Computed volume per atom, density and shear modulus of crystals that contain germanium

The table lists the volume per atom, density and shear modulus of 14 crystals that contain germanium, calculated at the MACE-MPA-0 level with MACE.

```
crystal        structure  volume per atom (Å³)  density (g/cm³)  shear modulus (GPa)
NbW4Si9Ge           I4mm                  13.9              9.2               173.02
Fe6Ge2B            P-62m                  11.2              8.1                67.95
Mn3MoGe4              R3                  14.2              8.1                67.30
WGe2PbO8            Cmm2                  11.7              7.9                82.67
Fe2SiGe           Pmn2_1                  12.6              7.0                90.41
CdGeN2             I-42d                  13.5              6.5                63.16
FeSiGe              Fmmm                  13.4              6.5                53.55
Ge4Te3S            Pm-3m                  25.5              5.7                33.65
BaGeO3            P6_3mc                  14.9              5.7                26.70
Zn4Si2GeSnO12         R3                  10.3              5.7                29.65
Ge5Sn3             P-43m                  27.4              5.5                21.57
MgGeSe3              R-3                  23.3              4.8                12.89
Si3GeSnC3           Pmm2                  14.2              4.6                61.06
Mg3GeO4             Cmmm                  10.8              4.0                62.98
```

Crystals with a higher density tend to have a higher shear modulus. A counterexample is given by BaGeO3 and Mg3GeO4. With a density of 5.7 g/cm³, BaGeO3 exceeds Mg3GeO4 (4.0 g/cm³) in this respect, but its shear modulus, 26.70 GPa, is lower than the 62.98 GPa found for Mg3GeO4.